Given: the density, volume per atom and band gap of 15 crystals of space group C2, as calculated with r2SCAN in the unnamed code. The mean atomic mass needs no calculation of the crystal. The formula gives it.

| crystal | density (g/cm³) | volume per atom (Å³) | mean atomic mass (u) | band gap (eV) |
|---|---|---|---|---|
| Si2GeCO8 | 3.181 | 11.692 | 22.4 | 5.5 |
| CaFe2Si4O12 | 3.516 | 11.338 | 24.0 | 1.9 |
| Si2SnO6 | 3.566 | 14.015 | 30.1 | 4.1 |
| Al2Ga3InP6 | 3.681 | 21.197 | 47.0 | 1.9 |
| Al2In2S5O | 4.257 | 17.941 | 46.0 | 1.2 |
| TiZnCu2Se2S2 | 4.724 | 20.318 | 57.8 | 0.7 |
| Al2Ga2GeSb2Te | 4.731 | 27.957 | 79.6 | 1.0 |
| ScInGe2O7 | 4.949 | 12.720 | 37.9 | 3.7 |
| Zn2Sn2As3P | 5.268 | 24.582 | 78.0 | 0.5 |
| ZnCd2Te3 | 5.670 | 32.853 | 112.2 | 1.3 |
| Ga2Ag2TeSe3 | 5.690 | 26.255 | 90.0 | 0.8 |
| Ga2CuAgTe2Se2 | 5.764 | 26.074 | 90.5 | 0.6 |
| Lu4S5O | 6.721 | 21.648 | 87.6 | 2.7 |
| Hg6TeS5 | 7.521 | 27.442 | 124.3 | 0.0 |
| Ag3Au2Pt | 14.929 | 16.919 | 152.1 | 0.0 |

ZnCd2Te3 has the largest volume per atom in the table, 32.853 Å³. CaFe2Si4O12 has the smallest volume per atom, 11.338 Å³. Where the volume per atom is larger, the mean atomic mass tends to be higher as well.

An exception: Al2Ga2GeSb2Te has a larger volume per atom than Ag3Au2Pt (27.957 Å³ against 16.919 Å³), and still its mean atomic mass of 79.6 u is lower than that of Ag3Au2Pt, 152.1 u. Averaged over the 5 crystals that contain tellurium, the volume per atom is 28.116 Å³, against 17.237 Å³ for the others.